# A table of mean nearest-neighbour distance, density of states near the Fermi level and density for crystals of two elements

Calculated mean nearest-neighbour distance, density of states near the Fermi level and density are given for 19 crystals of two elements, using LAK as implemented in VASP. No calculation enters the mean atomic mass, which is fixed by the formula.

```
crystal	mean nearest-neighbour distance (Å)	mean atomic mass (u)	DOS within 0.2 eV of the Fermi level (states/eV per atom)	density (g/cm³)
WC (WC type)	2.207	97.93	0.1	15.5
TiZn3 (Cu3Au type)	2.782	61.00	0.7	6.7
HfS (WC type)	2.624	105.28	0.1	10.0
Ta3Ru (Fm-3m)	2.827	160.98	0.7	15.4
TaRh3 (Cu3Au type)	2.776	122.42	0.5	13.4
TaGe (P2_13)	2.607	126.79	0.3	12.3
AlRh (CsCl type)	2.603	64.95	0.2	7.9
AlNi (CsCl type)	2.505	42.84	0.4	5.9
KN2 (I4/mmm)	1.684	22.37	0.6	2.1
TaN (WC type)	2.247	97.48	0.0	14.6
KC2 (I4/mmm)	1.835	21.04	1.3	1.6
Ti2O (CdI2 type)	2.174	37.24	0.3	4.9
In2Pd3 (R-3m)	2.777	109.78	0.4	9.7
NiW2 (fluorite)	2.517	142.12	1.2	14.4
NbN (NiAs type)	2.231	53.46	0.2	8.1
BaPt5 (P6/mmm)	2.826	185.46	0.6	15.1
CaRh2 (cubic Laves)	2.858	81.97	1.0	7.3
ZrSe (WC type)	2.782	85.10	0.1	6.8
In2Ir (P4/mmm)	2.838	140.62	0.3	10.8
```

The data show a tendency for mean atomic mass to be higher where density is higher. For WC and In2Ir, the trend is reversed: 15.5 g/cm³ against 10.8 g/cm³ in density, but 97.93 u against 140.62 u in mean atomic mass, so the mean atomic mass of WC is lower.

In2Ir is less dense than WC despite its heavier atoms because each atom takes up more room, 21.649 Å³ against 10.524 Å³. Density is mean atomic mass divided by volume per atom, so the larger volume accounts for the difference. Densities range from 1.6 g/cm³ for KC2 to 15.5 g/cm³ for WC. The 4 crystals that contain tantalum have a mean density of 13.9 g/cm³, the others 8.5 g/cm³.